Calculated Young's modulus and band gap for crystals that contain gallium

Here we have 6 crystals that contain gallium, and for each of them the Young's modulus and band gap as calculated with revPBE. The calculations were run in SIESTA 5.4.2.

| crystal | Young's modulus (GPa) | band gap (eV) |
|---|---|---|
| GaBP2 (P-4m2) | 185.4 | 0.486 |
| GaInCdSe4 (I-4) | 38.5 | 1.166 |
| ScGaO3 (cubic perovskite) | 59.2 | 0.000 |
| GaRu (CsCl type) | 217.9 | 0.000 |
| ScGaO3 (R32) | 195.9 | 3.500 |
| GaInSb2 (P3m1) | 54.5 | 0.000 |

Of all the crystals listed, GaRu has the highest Young's modulus (217.9 GPa) and GaInCdSe4 the lowest (38.5 GPa). Knowing the band gap of a crystal in this table tells us little about its Young's modulus.